For 16 films that contain oxygen, the mean nearest-neighbour distance and surface energy given below were obtained from SevenNet-0+D3(BJ) calculations performed in SevenNet.

| crystal | crystal structure | film | mean nearest-neighbour distance (Å) | surface energy (J/m²) |
|---|---|---|---|---|
| TiSiO4(010) | Cmmm | 9.5 Å | 1.82 | 1.4 |
| ScVO4(001) | I4_1/a | 13.2 Å | 1.82 | 0.7 |
| GeO2(100) | rutile | 6.6 Å | 1.86 | 1.2 |
| GeSnO4(010) | P2_1/c | 9.3 Å | 1.91 | 1.2 |
| ZrTiO4(001) | P2/c | 5.1 Å | 1.93 | 1.1 |
| ScNbO4(001) | P2/c | 10.1 Å | 1.94 | 1.4 |
| TaNO(001) | P2_1/c | 10.3 Å | 1.96 | 2.0 |
| HfO2(010) | P2_1/c | 5.2 Å | 1.98 | 2.7 |
| ZrHfO4(010) | P2_1/c | 7.3 Å | 2.02 | 1.5 |
| SnO2(101) | rutile | 13.3 Å | 2.05 | 1.6 |
| Sr2ZrTiO6(100) | I4/m | 8.4 Å | 2.06 | 1.3 |
| Mg2ZnO3(001) | Immm | 13.6 Å | 2.07 | 2.5 |
| Ti2SO(010) | Imm2 | 6.1 Å | 2.08 | 1.7 |
| ZrO2(101) | P4_2/nmc | 11.8 Å | 2.09 | 1.3 |
| La3YO6(11-20) | P3m1 | 3.8 Å | 2.21 | 1.1 |
| La2SeO2(11-20) | P-3m1 | 8.1 Å | 2.45 | 1.0 |

The table reveals no consistent connection between surface energy and mean nearest-neighbour distance. HfO2(010) has the highest surface energy in the table (2.7 J/m²), and ScVO4(001) the lowest surface energy (0.7 J/m²).